### Computed formation energy and band gap for crystals that contain scandium

We calculated the formation energy and band gap of 12 crystals that contain scandium. The method was PBEsol. The calculations ran in Quantum ESPRESSO. The column with the mean atomic mass needs no calculation. The formula determines it.

| crystal | structure | formation energy (eV/atom) | band gap (eV) | mean atomic mass (u) |
|---|---|---|---|---|
| ScGa3B3 | R3m | 0.2765 | 0.00 | 40.9 |
| LiScSn | half-Heusler | -0.3883 | 0.00 | 56.9 |
| Sc2CuSnN4 | P-6m2 | -0.6013 | 0.00 | 41.0 |
| Sc3GaIn2N6 | Pm | -0.9793 | 1.46 | 43.2 |
| YSc4AlInN7 | Cm | -1.5536 | 0.62 | 36.3 |
| YSc4AlGaN7 | Cm | -1.5963 | 0.31 | 33.1 |
| ScN | zinc blende | -1.7334 | 2.37 | 29.5 |
| Sc5Al2N7 | C2/m | -1.8086 | 0.29 | 26.9 |
| ScAlCu2O4 | P-3m1 | -2.2100 | 1.89 | 32.9 |
| ScAlCdO4 | R3m | -2.3985 | 1.70 | 35.5 |
| ScBiO3 | R3c | -2.4256 | 3.05 | 60.4 |
| RbScTiO4 | I4mm | -2.7291 | 2.06 | 34.6 |

The mean band gap is 2.17 eV for the 4 crystals that contain oxygen. It is 0.63 eV for the others. As a rule, a larger band gap goes with a lower formation energy in this table. Compare Sc3GaIn2N6 with Sc5Al2N7. Sc3GaIn2N6 has a band gap of 1.46 eV, Sc5Al2N7 one of 0.29 eV. Still, Sc3GaIn2N6 has a higher formation energy, with -0.9793 eV/atom against -1.8086 eV/atom. ScN and ScAlCdO4 also depart from the tendency: ScN has the larger band gap (2.37 eV against 1.70 eV), yet its formation energy is higher (-1.7334 eV/atom against -2.3985 eV/atom).